### Table of elastic constant C12, shear modulus, Poisson's ratio and elastic constant C44 for elemental crystals

LAMMPS was used with MEAM to calculate the elastic constant C12, shear modulus, Poisson's ratio and elastic constant C44 of 14 elemental crystals. The table gives the results.

```
crystal        C12 (GPa)  shear modulus (GPa)  Poisson's ratio  C44 (GPa)
C (P6_3/mmc)       352.6                298.8           0.2251      220.3
Co (fcc)           152.3                 88.3           0.3029      110.2
Si (P6_3/mmc)       66.9                 86.9           0.1656       58.4
Fe (bcc)           139.0                 86.2           0.2855      121.5
Pd (Fd-3m)         109.8                 84.7           0.2746       92.1
Co (bcc)           174.9                 79.2           0.3226      140.7
Pt (hcp)           241.2                 75.2           0.3799       67.0
Si (diamond)        67.1                 64.9           0.2314       79.2
Pd (hcp)           169.7                 52.8           0.3755       40.2
Al (fcc)            62.0                 29.4           0.3356       31.6
Y (hcp)             30.1                 23.1           0.2806       21.7
Mg (bcc)            32.9                 18.7           0.2863       35.2
Mg (fcc)            29.1                 18.3           0.2866       25.0
Li (hcp)            11.9                  5.3           0.3288        3.9
```

In most pairs of crystals, the one with the higher elastic constant C44 also has the higher shear modulus. Co (bcc) and Si (P6_3/mmc) break the tendency. With 140.7 GPa, the elastic constant C44 of Co (bcc) is higher than the 58.4 GPa of Si (P6_3/mmc). Its shear modulus, 79.2 GPa, is lower than the 86.9 GPa of Si (P6_3/mmc). The shear modulus is highest for C and lowest for Li. The values are 298.8 GPa and 5.3 GPa.